# A table of density of states near the Fermi level and work function for films that contain titanium

For 9 films that contain titanium, the density of states near the Fermi level and work function were calculated with PBE, using VASP 6.6.1. The results are gathered in the table below. Before these calculations, the structures had been relaxed with another method, PBEsol.

| crystal | crystal structure | film | DOS within 0.2 eV of the Fermi level (states/eV per atom) | work function (eV) |
|---|---|---|---|---|
| Ti2Zn(001) | I4/mmm | 21.4 Å | 1.191 | 4.0 |
| TiGeSb(100) | P4/nmm | 5.5 Å | 0.903 | 4.2 |
| TiSi2(001) | Fddd | 6.4 Å | 0.882 | 3.8 |
| TiSi(001) | Pnma | 9.9 Å | 0.847 | 4.1 |
| HfTiSi2Ge2(100) | C2 | 4.3 Å | 0.622 | 4.2 |
| TiMoSi4(110) | F222 | 6.1 Å | 0.618 | 4.3 |
| HfTi2N3(001) | Immm | 4.6 Å | 0.499 | 3.4 |
| TiPt3(111) | Cu3Au type | 13.5 Å | 0.404 | 5.2 |
| TiTaC2(110) | P4/mmm | 4.4 Å | 0.364 | 3.5 |

Of all the crystals listed, TiPt3(111) has the largest work function, at 5.2 eV. The smallest work function belongs to HfTi2N3(001), at 3.4 eV. If we compare the density of states near the Fermi level with the work function, no clear pattern appears in this set of crystals.